**Table of extinction coefficient at 589 nm and refractive index at 589 nm for crystals that contain phosphorus**

This table gives extinction coefficient at 589 nm and refractive index at 589 nm for 7 crystals that contain phosphorus. None of these values are measured. They come from r2SCAN (shifted to the evGW0@r2SCAN gap) calculations carried out in VASP.

\begin{tabular}{lrr}
\hline
crystal & extinction coefficient at 589 nm & refractive index at 589 nm \\
\hline
MgAs3P (Pc) & 0.36 & 3.8 \\
MgAs2P2 (P2\_1/c) & 0.24 & 3.6 \\
Sc2In2P3F3 (C2) & 0.21 & 3.2 \\
Mg2AsP7 (P1) & 0.11 & 3.4 \\
MgP4 (P2\_1/c) & 0.07 & 3.3 \\
Si2PN3 (P2\_1) & 0.00 & 2.6 \\
Ge2PN3 (P2\_1) & 0.00 & 3.2 \\
\hline
\end{tabular}

The refractive index at 589 nm ranges from 2.6 for Si2PN3 to 3.8 for MgAs3P. The extinction coefficient at 589 nm and the refractive index at 589 nm tend to go together in this table: a higher extinction coefficient at 589 nm usually comes with a higher refractive index at 589 nm. The trend does not hold for Sc2In2P3F3 and MgP4. The extinction coefficient at 589 nm is 0.21 for Sc2In2P3F3 and 0.07 for MgP4, while the refractive index at 589 nm is 3.2 and 3.3 respectively, so the refractive index at 589 nm of Sc2In2P3F3 is lower.